**Volume per atom, maximum atomic spin moment and formation energy of crystals of space group Fm-3m from calculation**

The table lists the volume per atom, maximum atomic spin moment and formation energy of 9 crystals of space group Fm-3m, calculated with PBE in VASP 6.6.1.

```
crystal       volume per atom (Å³)  max. spin moment of an atom (μB)  formation energy (eV/atom)
Fe8Ni15C6                      9.6                              1.86                       0.095
Fe21Mo2C6                      9.9                              2.50                       0.013
AlFe6BiN2                     11.9                              1.98                       0.020
FeCu3                         12.1                              2.81                       0.172
Ni3Pt                         12.3                              0.60                       0.043
TaFePb2O6                     13.2                              4.02                      -1.748
Hf6Mn16Si7                    13.4                              1.79                      -0.459
Y6Ni16Si7                     14.0                              0.00                      -0.680
Sc6Zn8Al8Ni7                  15.2                              0.00                      -0.504
```

Of the crystals in the table, Sc6Zn8Al8Ni7 has the largest volume per atom (15.2 Å³) and Fe8Ni15C6 the smallest volume per atom (9.6 Å³). Where the formation energy is higher, the volume per atom is usually smaller. FeCu3 departs from this trend. Its formation energy is higher than that of Fe21Mo2C6 (0.172 eV/atom against 0.013 eV/atom), yet its volume per atom is larger (12.1 Å³ against 9.9 Å³).

Compared with measurement, PBE usually gives slightly larger volumes and hence slightly lower densities. Such calculations leave open whether each crystal can be prepared. Some of them exist only on paper.